# The Fermi velocity, lattice parameter a and maximum zone-centre phonon frequency without LO shift of crystals of space group F-43m from calculation

For 9 crystals of space group F-43m, the Fermi velocity, lattice parameter a and maximum zone-centre phonon frequency without LO shift were computed with GPAW using r2SCAN. The values are collected in the table below. As for the mean atomic mass, it follows from the formula alone and is not a product of the calculations.

| crystal | mean Fermi velocity (×10⁵ m/s) | a (Å) | mean atomic mass (u) | max. phonon at Γ, no LO shift (cm⁻¹) |
|---|---|---|---|---|
| Li2GaIr | 8.71 | 5.9549 | 69 | 442.50 |
| CuAgPdBi | 8.17 | 6.6113 | 122 | 122.33 |
| LiMgAgSn | 8.95 | 6.6889 | 64 | 303.67 |
| Li2CuPb | 10.29 | 6.4014 | 71 | 354.16 |
| Li2AgSn | 10.34 | 6.5539 | 60 | 333.75 |
| Li2AlAg | 10.52 | 6.2850 | 37 | 393.91 |
| Li2CuSn | 10.22 | 6.2742 | 49 | 381.68 |
| Li2TlCd | 11.28 | 6.7845 | 83 | 295.83 |
| LiMgPdSn | 10.15 | 6.4680 | 64 | 347.52 |

Where the maximum zone-centre phonon frequency without LO shift is higher, the lattice parameter a is usually smaller. Counter to this trend, the maximum zone-centre phonon frequency without LO shift of LiMgAgSn (303.67 cm⁻¹) is higher than that of CuAgPdBi (122.33 cm⁻¹), and yet the lattice parameter a of LiMgAgSn (6.6889 Å) is larger than that of CuAgPdBi (6.6113 Å). The maximum zone-centre phonon frequency without LO shift ranges from 122.33 cm⁻¹ for CuAgPdBi to 442.50 cm⁻¹ for Li2GaIr.